For 10 crystals with the spinel structure we calculated the minimum direct gap, lattice parameter a and minimum optical phonon frequency with PBE in the unnamed plane-wave code, and the table collects those values. You get the mean atomic mass straight from the formula, so it isn't a calculated result.

| crystal | minimum direct gap (eV) | a (Å) | min. optical phonon at Γ (cm⁻¹) | mean atomic mass (u) |
|---|---|---|---|---|
| ZnIn2O4 | 1.2 | 9.04 | 76.01 | 51.3 |
| MnIn2O4 | 0.2 | 9.12 | 79.41 | 49.8 |
| MgIn2O4 | 1.8 | 9.05 | 82.20 | 45.4 |
| In2CdO4 | 1.0 | 9.32 | 83.10 | 58.0 |
| CdRh2O4 | 0.8 | 8.88 | 114.63 | 54.6 |
| Mg2SnO4 | 1.9 | 8.67 | 142.85 | 33.0 |
| ZnRh2O4 | 0.9 | 8.61 | 158.42 | 47.9 |
| MgRh2O4 | 1.1 | 8.62 | 172.30 | 42.0 |
| Mg2SiO4 | 4.8 | 8.15 | 191.94 | 20.1 |
| Mg2TiO4 | 4.5 | 8.46 | 193.34 | 22.9 |

The minimum optical phonon frequency spans from 76.01 cm⁻¹ for ZnIn2O4 up to 193.34 cm⁻¹ for Mg2TiO4. Now compare minimum optical phonon frequency with lattice parameter a: crystals with a higher minimum optical phonon frequency mostly have a smaller lattice parameter a. Against the trend, In2CdO4 has a higher minimum optical phonon frequency than ZnIn2O4, 83.10 cm⁻¹ against 76.01 cm⁻¹, and a lattice parameter a that is larger, 9.32 Å against 9.04 Å. For the minimum optical phonon frequency, the 4 crystals that contain indium give a mean of 80.18 cm⁻¹, and all the others a mean of 162.25 cm⁻¹.